**Minimum direct gaps for crystals of three elements: calculated values**

Below, the minimum direct gaps are listed for 9 crystals of three elements. These values were obtained from calculations with HSE06@PBE in GPAW 26.7.0. The crystal structures had been relaxed with PBEsol before these calculations were made. The mean atomic mass in the table was not calculated but follows from the formula of each crystal.

| crystal | structure | mean atomic mass (u) | minimum direct gap (eV) |
|---|---|---|---|
| BaHgSe2 | R-3m | 124 | 3.326 |
| SrWSe4 | I4_1/a | 98 | 1.480 |
| Ba3SeS2 | P-6m2 | 93 | 3.102 |
| Ba2SO | R-3m | 81 | 3.175 |
| Cs2ClF | P4/mbm | 80 | 6.267 |
| Al2SbAs | P-4m2 | 63 | 1.314 |
| HfGeO4 | I4_1/a | 53 | 6.272 |
| Na2PtF6 | P-3m1 | 39 | 4.606 |
| Si2SnC3 | I-4m2 | 35 | 2.637 |

Of all crystals listed, HfGeO4 has the largest minimum direct gap, at 6.272 eV, and Al2SbAs the smallest, at 1.314 eV. No clear tendency is found when the mean atomic mass is compared with the minimum direct gap in this set.